### A computational survey of gap between filled and empty levels and outward shift of the neighbours in point defects in crystals that contain indium

I calculated the gap between filled and empty levels and outward shift of the neighbours of 7 point defects in crystals that contain indium with r2SCAN in the unnamed code and list the results in the table below.

\begin{tabular}{lrrrr}
\hline
crystal & crystal structure & defect & gap between filled and empty levels (eV) & mean outward shift of neighbours (Å) \\
\hline
In3SbAsP & Imm2 & P vacancy, cell of 29 atoms & 0.00 & -0.28 \\
In4AsP3 & P-43m & As vacancy, cell of 31 atoms & 0.00 & -0.27 \\
AlIn5Sb6 & Pmm2 & In vacancy (site 3 of 3), cell of 23 atoms & 0.00 & -0.36 \\
Sc2GaIn2N5 & Cm & N vacancy (site 2 of 5), cell of 29 atoms & 0.19 & 0.00 \\
Y2Sc2InN5 & C2/m & Y-on-Sc antisite, cell of 30 atoms & 1.11 & 0.07 \\
Al3Ga2InN6 & Pm & N-on-Al antisite (site 3 of 3), cell of 24 atoms & 1.16 & 0.12 \\
ScAl2InO6 & R3 & Al-on-Sc antisite, cell of 40 atoms & 4.14 & -0.12 \\
\hline
\end{tabular}

Crystals with a larger gap between filled and empty levels tend to have a larger outward shift of the neighbours as well. An exception: the Al-on-Sc antisite in ScAl2InO6 has a larger gap between filled and empty levels than the Y-on-Sc antisite in Y2Sc2InN5 (4.14 eV against 1.11 eV), yet its outward shift of the neighbours of −0.12 Å is smaller than the 0.07 Å of the Y-on-Sc antisite in Y2Sc2InN5.